This table brings together 7 crystals that contain silicon and their mean nearest-neighbour distance and formation energy. The numbers come from SevenNet-0 calculations run in SevenNet. The mean atomic mass is included for reference and follows from the formula alone.

| crystal | mean nearest-neighbour distance (Å) | mean atomic mass (u) | formation energy (eV/atom) |
|---|---|---|---|
| SiGeO4 (P-6m2) | 1.641 | 27 | -2.1875 |
| ZrSi3O8 (Fmm2) | 1.652 | 25 | -2.8978 |
| Sc2AlInSi4O14 (C2) | 1.715 | 26 | -2.8758 |
| Zn4SiGeO8 (P3m1) | 1.834 | 35 | -1.7105 |
| ScCo2Si2 (I4/mmm) | 2.382 | 44 | -0.8252 |
| ScCuSi (P-62m) | 2.566 | 46 | -0.6853 |
| La2MnCoSi2 (P-4m2) | 2.590 | 75 | -0.6186 |

No crystal here goes above the mean nearest-neighbour distance of La2MnCoSi2, which is 2.590 Å, or below that of SiGeO4, which is 1.641 Å. A larger mean nearest-neighbour distance mostly goes with a higher formation energy here, although the trend is not strict. ZrSi3O8 goes against this: its mean nearest-neighbour distance is larger than that of SiGeO4 (1.652 Å against 1.641 Å), yet its formation energy is lower (-2.8978 eV/atom against -2.1875 eV/atom).

These results do not show whether each crystal can be made. Some of them exist only on paper so far.